Crystals of space group R3m: Young's modulus and Debye temperature

Listed here are 17 crystals of space group R3m with their Young's modulus and Debye temperature. The values come from calculations with PBE, run in the unnamed code.

```
crystal,Young's modulus (GPa),elastic Debye temperature (K)
InAuSb2,10.4,75.54
ZnPbSeS,39.4,175.71
Mg2Zn3Te3Se2,49.8,222.53
GeSnTeSe,51.6,205.11
ZnCdSe2,51.6,215.35
NbCu3Se3S,57.2,249.96
MgPb4Te2Se3,57.6,185.58
MgZn2Cd2S5,58.5,278.71
In4SbAsP2,61.9,234.62
In2AsP,70.0,255.95
NaZrS2,78.5,352.49
Ga4SbAsP2,92.4,322.74
GaAlAs2,99.9,350.83
Al4GaAs4P,103.7,390.79
ZnGaTlO4,122.5,351.86
Ti4CrFe2Ni,191.0,470.79
Sc3AlGaN5,301.9,758.18
```

- In most cases, a crystal whose Young's modulus is higher also has a higher Debye temperature.
- Against the trend, MgPb4Te2Se3 combines a higher Young's modulus than Mg2Zn3Te3Se2 (57.6 GPa versus 49.8 GPa) with a lower Debye temperature (185.58 K versus 222.53 K).
- A mean Young's modulus of 168.5 GPa holds for the 3 crystals that contain aluminium. For the remaining crystals it is 70.9 GPa.
- Between InAuSb2, at 10.4 GPa, and Sc3AlGaN5, at 301.9 GPa, lie all other Young's moduli of the table.